# Computed Poisson's ratio, Debye temperature, mean nearest-neighbour distance and bulk modulus of crystals that contain aluminium

The table lists Poisson's ratio, Debye temperature, mean nearest-neighbour distance and bulk modulus for 17 crystals that contain aluminium. All values were calculated with PET-MAD-S 1.6 in UPET 0.3.1.

| crystal | Poisson's ratio | elastic Debye temperature (K) | mean nearest-neighbour distance (Å) | bulk modulus (GPa) |
|---|---|---|---|---|
| AlGa4Bi5 (I-4) | 0.26 | 192 | 2.7530 | 41 |
| Ti2AlCu (Pmmm) | 0.29 | 451 | 2.6757 | 116 |
| Al2GaSb3 (P3m1) | 0.28 | 258 | 2.6688 | 50 |
| AlGa4Sb5 (I-4m2) | 0.26 | 247 | 2.6608 | 49 |
| Al6Ru (R-3) | 0.22 | 589 | 2.6536 | 119 |
| Al2Au (antifluorite) | 0.33 | 286 | 2.6103 | 102 |
| AlCu2Ag (P-3m1) | 0.31 | 344 | 2.6045 | 113 |
| Al2CuAgTe4 (Ama2) | 0.34 | 193 | 2.5997 | 47 |
| AlGaIn2SbAs3 (Amm2) | 0.27 | 264 | 2.5478 | 56 |
| Al2In8SbAs3P6 (Pm) | 0.30 | 276 | 2.5377 | 62 |
| Al4InSb2P3 (Cm) | 0.27 | 344 | 2.4509 | 63 |
| AlGaS3 (Cm) | 0.29 | 412 | 2.2919 | 77 |
| YSc4AlIn2N8 (C2/m) | 0.24 | 673 | 2.2292 | 195 |
| AlIn2N3 (Immm) | 0.25 | 602 | 2.1625 | 208 |
| ScAlIn2N4 (P3m1) | 0.32 | 467 | 2.0369 | 151 |
| AlGa2AsN2 (P3m1) | 0.31 | 452 | 2.0035 | 127 |
| Al5GaN6 (Amm2) | 0.25 | 844 | 1.9011 | 205 |

The table shows a tendency. As the Debye temperature grows, the bulk modulus mostly grows as well. The tendency fails for Al4InSb2P3 and Al2Au. The Debye temperature is 344 K for Al4InSb2P3 and 286 K for Al2Au. The bulk modulus is 63 GPa for Al4InSb2P3 and 102 GPa for Al2Au, so that of Al4InSb2P3 is lower.